**How crystals that contain carbon compare in minimum optical phonon frequency, volume per atom, minimum direct gap and maximum zone-centre phonon frequency without LO shift**

SIESTA calculations at the optB88-vdW level supplied the minimum optical phonon frequency, volume per atom, minimum direct gap and maximum zone-centre phonon frequency without LO shift of the 6 crystals that contain carbon collected here.

```
crystal	min. optical phonon at Γ (cm⁻¹)	volume per atom (Å³)	minimum direct gap (eV)	max. phonon at Γ, no LO shift (cm⁻¹)
CdCN2 (R-3m)	203.24	13.59	2.36	1975.29
TiC2O6 (C222)	-115.28	11.62	2.73	1211.30
CaC2 (C2/m)	88.08	16.18	2.69	1849.56
CaCN2 (R-3m)	256.23	14.62	4.26	2011.80
BaC2 (C2/m)	43.43	23.23	2.20	1818.54
Y3C2Br (P-3m1)	-52.39	19.62	0.27	533.55
```

A larger minimum direct gap generally goes with a smaller volume per atom here, although individual crystals may not follow it. The rule does not hold for every pair. CaC2 has a larger minimum direct gap than CdCN2 (2.69 eV against 2.36 eV), yet a larger volume per atom (16.18 Å³ against 13.59 Å³). No other crystal in the table reaches the volume per atom of BaC2, 23.23 Å³, and none falls below that of TiC2O6, 11.62 Å³. Imaginary phonon frequencies appear in the table as negative numbers. Any such entry means the structure, as shown, is not stable.